### Films with (110) faces compared by density of states near the Fermi level, work function and mean nearest-neighbour distance

We calculate the density of states near the Fermi level, work function and mean nearest-neighbour distance of 8 films with (110) faces with PBEsol in the unnamed plane-wave code and collect the values in the table below.

| crystal | crystal structure | film | DOS within 0.2 eV of the Fermi level (states/eV per atom) | work function (eV) | mean nearest-neighbour distance (Å) |
|---|---|---|---|---|---|
| Hf2TlCd(110) | – | 9 Å, Tl at the surface | 0.92 | 4.0 | 3.015 |
| MnAlInCo(110) | – | 8 Å, In at the surface | 0.81 | 4.3 | 2.467 |
| AlPd(110) | – | 10 Å, Al at the surface | 0.43 | 4.6 | 2.517 |
| Ti2Ni2GeSn(110) | – | 8 Å, Sn at the surface | 0.69 | 4.6 | 2.401 |
| TaNbRu2(110) | P4/mmm | 8.6 Å | 0.95 | 4.7 | 2.626 |
| AgAu5(110) | C2/m | 8.2 Å | 0.31 | 4.9 | 2.763 |
| Ag4TeSe5(110) | I4/m | 6.2 Å | 0.59 | 5.2 | 2.639 |
| VO2(110) | P4_2/mnm | 12.8 Å | 0.37 | 5.4 | 1.829 |

Across these crystals, the work function does not follow the mean nearest-neighbour distance in any clear way. The mean nearest-neighbour distance peaks at 3.015 Å for Hf2TlCd(110) and bottoms out at 1.829 Å for VO2(110).